# Crystals that contain tellurium: band gaps

For 10 crystals that contain tellurium, we calculate the band gaps with RPBE, running the calculations in GPAW, and collect the results in the table below. All calculations start from crystal structures that PBEsol has already relaxed. One column, the mean atomic mass, stands apart: the formula determines it, not the calculations.

| crystal | mean atomic mass (u) | band gap (eV) |
|---|---|---|
| Zn6TeSe3S2 (C2) | 68 | 1.56 |
| Ga2CdTe4 (I-4) | 109 | 1.30 |
| MgTe3 (P-42_1m) | 102 | 0.50 |
| Zn4TeS3 (P3m1) | 61 | 0.47 |
| BiSbTe2S (Cm) | 124 | 0.36 |
| HgCdTe2 (P-4m2) | 142 | 0.15 |
| MoTe2O9 (P4/mmm) | 41 | 0.00 |
| Zn2Pb4TeSe4S (Amm2) | 120 | 0.00 |
| Ge2SnTeSe2 (P-3m1) | 92 | 0.00 |
| CeTe (rock salt) | 134 | 0.00 |

This set of crystals reveals no clear connection between the mean atomic mass and the band gap.

Calculations with RPBE usually underestimate band gaps compared with measurement.